### Change in volume per atom, substitution energy and distance to the site's neighbours for gallium-doped crystals that contain nitrogen

Below are 11 gallium-doped crystals that contain nitrogen with their change in volume per atom, substitution energy and distance to the site's neighbours. All values come from MACE-MPA-0 calculations run in MACE.

```
crystal     crystal structure                      defect  change in volume (%)  substitution energy (eV)  mean distance to neighbours (Å)
Si2GeN4                    P1  Ga-doped, cell of 28 atoms                   0.3                       0.3                            1.892
MgSiN2                 Pna2_1  Ga-doped, cell of 32 atoms                   1.7                       3.1                            1.928
Hf3Si3N8                   C2  Ga-doped, cell of 28 atoms                   2.6                       1.2                            2.045
Sc2AlInN4                Pmm2  Ga-doped, cell of 32 atoms                   0.7                       2.0                            2.238
MoN                  P6_3/mmc  Ga-doped, cell of 32 atoms                   0.6                       1.8                            2.220
SiGeN2O                  P2_1  Ga-doped, cell of 30 atoms                   1.9                       2.7                            1.886
BN                zinc blende  Ga-doped, cell of 54 atoms                   2.6                       4.6                            1.785
Sc2Al2InN5               R-3m  Ga-doped, cell of 40 atoms                   0.5                       2.2                            2.148
Ca2ZnN2                I4/mmm  Ga-doped, cell of 25 atoms                  -0.1                       0.0                            1.806
Si3N4                   I-43d  Ga-doped, cell of 28 atoms                   1.7                       2.5                            1.908
Si3Ge3N8                   P3  Ga-doped, cell of 28 atoms                   0.4                       0.2                            1.905
```

The substitution energy mostly follows the change in volume per atom. A crystal whose change in volume per atom is larger usually also has a higher substitution energy. Ga-doped Hf3Si3N8 goes against this tendency. Its change in volume per atom is larger than that of Ga-doped MgSiN2 (2.6 % against 1.7 %), yet its substitution energy is lower (1.2 eV against 3.1 eV).

Defect energies are given for neutral defects, with atoms exchanged with the pure elements.